Below are calculated values of the volume per atom, density of states near the Fermi level and lattice parameter c for 7 crystals with the hcp structure. The method throughout was PBEsol+SOC, run in VASP 6.6.1.

| crystal | volume per atom (Å³) | DOS within 0.2 eV of the Fermi level (states/eV per atom) | c (Å) |
|---|---|---|---|
| Zr | 22.46 | 1.02 | 5.12 |
| Sc | 23.64 | 1.91 | 5.08 |
| Ta | 18.11 | 1.29 | 5.07 |
| Pt | 15.15 | 1.59 | 4.68 |
| Ti | 16.69 | 1.07 | 4.59 |
| Ir | 14.18 | 1.16 | 4.42 |
| Ru | 13.32 | 0.80 | 4.24 |

Taken across the table, the crystals with the larger volume per atom mostly show the larger lattice parameter c too. It does not hold for Sc against Zr: volume per atom 23.64 Å³ against 22.46 Å³, but lattice parameter c 5.08 Å against 5.12 Å, so the lattice parameter c of Sc is smaller. The volume per atom is largest for Sc (23.64 Å³) and smallest for Ru (13.32 Å³).